We calculated band gap, electronic permittivity and effective electron mass for 6 crystals of four elements with r2SCAN+D3(BJ) in the unnamed code, and the results are collected in the table below. The geometries were taken as relaxed with r2SCAN, a different method from the one used for these results. Keep in mind that the mean atomic mass is taken from the formula rather than calculated.

| crystal | band gap (eV) | electronic relative permittivity | mean atomic mass (u) | electron mass (mₑ) |
|---|---|---|---|---|
| Li3Al2GaO6 (Cm) | 2.2 | 3.026 | 20.0 | 0.408 |
| Si3GeSn2N8 (Cc) | 2.5 | 4.683 | 36.2 | 0.378 |
| Na2BiSbO4 (C2) | 1.5 | 4.439 | 55.1 | 0.397 |
| K2BiSbO4 (C2) | 2.1 | 3.771 | 59.1 | 0.612 |
| Ag2BiSbO4 (C2) | 1.3 | 5.598 | 76.3 | 0.723 |
| Cs2BiSbO4 (C2) | 2.7 | 3.519 | 82.6 | 0.960 |

In most cases a larger effective electron mass goes along with a higher mean atomic mass. Li3Al2GaO6 and Si3GeSn2N8 are a case where it does not hold. Li3Al2GaO6 has 0.408 mₑ for effective electron mass and Si3GeSn2N8 has 0.378 mₑ, yet the mean atomic mass of Li3Al2GaO6 is lower, at 20.0 u against 36.2 u. Cs2BiSbO4 comes out on top for effective electron mass with 0.960 mₑ, while Si3GeSn2N8 sits at the bottom with 0.378 mₑ.